**Computed minimum direct gaps in crystals that contain phosphorus**

For 17 crystals that contain phosphorus, we collect here the minimum direct gaps as obtained from PBE calculations carried out in Elk. Structural relaxation had been carried out beforehand with LDA, and these structures were used without change. Unlike the other columns, the mean atomic mass is fixed by the formula and needs no calculation.

| crystal | mean atomic mass (u) | minimum direct gap (eV) |
|---|---|---|
| BP (zinc blende) | 21 | 3.447 |
| In3AsP2 (P3m1) | 80 | 0.383 |
| BP (wurtzite) | 21 | 2.754 |
| Al4AsP3 (Amm2) | 34 | 1.413 |
| Al2AsP (P-4m2) | 40 | 1.426 |
| NaMgP (P6_3mc) | 26 | 0.965 |
| GaP (zinc blende) | 50 | 2.074 |
| Al3AsP2 (Imm2) | 36 | 1.552 |
| AlP (zinc blende) | 29 | 3.377 |
| NaCdP (P6_3mc) | 55 | 0.285 |
| InP (zinc blende) | 73 | 0.789 |
| GaP (wurtzite) | 50 | 1.448 |
| AlP (wurtzite) | 29 | 2.466 |
| NaSnP (P6_3mc) | 58 | 1.428 |
| GaAlP2 (P3m1) | 40 | 1.724 |
| In3AsP2 (Imm2) | 80 | 0.431 |
| Ga3As2P (I-4m2) | 65 | 1.104 |

The minimum direct gap and the mean atomic mass broadly move in opposite directions: where the minimum direct gap is larger, the mean atomic mass is usually lower. Among the departures from this tendency is GaP (zinc blende). Its minimum direct gap of 2.074 eV exceeds the 0.965 eV of NaMgP, whereas its mean atomic mass (50 u) is higher than the 26 u found for NaMgP.